Data on crystals of three elements: minimum direct gap and electronic permittivity

The table below lists the minimum direct gap and electronic permittivity of 17 crystals of three elements, all calculated with r2SCAN in the unnamed plane-wave code. The crystal structures used here had been relaxed beforehand with PBEsol.

\begin{tabular}{lrrr}
\hline
crystal & structure & minimum direct gap (eV) & electronic relative permittivity \\
\hline
Ga6AsP5 & P3m1 & 1.7 & 9.63 \\
GaAlAs2 & Pmc2\_1 & 1.5 & 9.50 \\
GaAlP2 & Pmc2\_1 & 1.9 & 8.28 \\
ScAlN2 & C2/m & 2.2 & 7.09 \\
VCu3S4 & P-43m & 1.6 & 7.03 \\
TaCu3S4 & P-43m & 2.5 & 6.00 \\
MgGeN2 & R-3m & 3.5 & 5.78 \\
AlCuO2 & R-3m & 2.9 & 5.23 \\
MgZnSe2 & P-4m2 & 2.5 & 5.22 \\
Si3Ge3N8 & P-6 & 3.7 & 4.39 \\
Ca2NCl & R-3m & 2.7 & 4.31 \\
MgZnO2 & R-3m & 3.7 & 3.72 \\
LiAlO2 & R-3m & 7.5 & 2.92 \\
Na2IF & R-3m & 2.4 & 2.80 \\
Na2BrF & R-3m & 3.8 & 2.41 \\
Sr2ClF3 & R3m & 6.6 & 2.32 \\
Na2ClF & R-3m & 5.0 & 2.19 \\
\hline
\end{tabular}

The electronic permittivity is highest for Ga6AsP5, at 9.63, and lowest for Na2ClF, at 2.19. There is a general tendency for the minimum direct gap to be smaller in crystals whose electronic permittivity is higher. The tendency does not hold for every pair. MgGeN2 has the higher electronic permittivity (5.78 against 2.80 for Na2IF), yet its minimum direct gap of 3.5 eV is larger than that of Na2IF, at 2.4 eV. In the series Na2ClF 2.19, Na2BrF 2.41, Na2IF 2.80, each step down the group brings an increase in the electronic permittivity.